With r2SCAN in VASP 6.6.1, we calculate the maximum zone-centre phonon frequency without LO shift, density of states near the Fermi level, Fermi velocity and density of 8 crystals of space group P-6m2 and list them below.

| crystal | max. phonon at Γ, no LO shift (cm⁻¹) | DOS within 0.2 eV of the Fermi level (states/eV per atom) | mean Fermi velocity (×10⁵ m/s) | density (g/cm³) |
|---|---|---|---|---|
| CaAlGe | 381 | 0.331 | 6.9 | 3.377 |
| SrAlSn | 325 | 0.359 | 6.7 | 4.412 |
| SrAlGe | 361 | 0.388 | 6.2 | 4.072 |
| SrAlGa | 293 | 0.441 | 5.3 | 3.807 |
| HfTaN2 | 658 | 0.320 | 4.9 | 14.584 |
| BaAlSi | 417 | 0.466 | 4.9 | 3.828 |
| TaCdSe2 | 274 | 0.550 | 4.5 | 8.010 |
| ZrTaSe2 | 287 | 1.021 | 2.6 | 8.184 |

The density of states near the Fermi level and the maximum zone-centre phonon frequency without LO shift mostly move in opposite directions in this table. Compare BaAlSi and SrAlSn. The density of states near the Fermi level of BaAlSi is higher, 0.466 states/eV per atom against 0.359 states/eV per atom, but its maximum zone-centre phonon frequency without LO shift is higher: 417 cm⁻¹ against 325 cm⁻¹. HfTaN2 has the highest maximum zone-centre phonon frequency without LO shift in the table, 658 cm⁻¹, and TaCdSe2 has the lowest maximum zone-centre phonon frequency without LO shift, 274 cm⁻¹.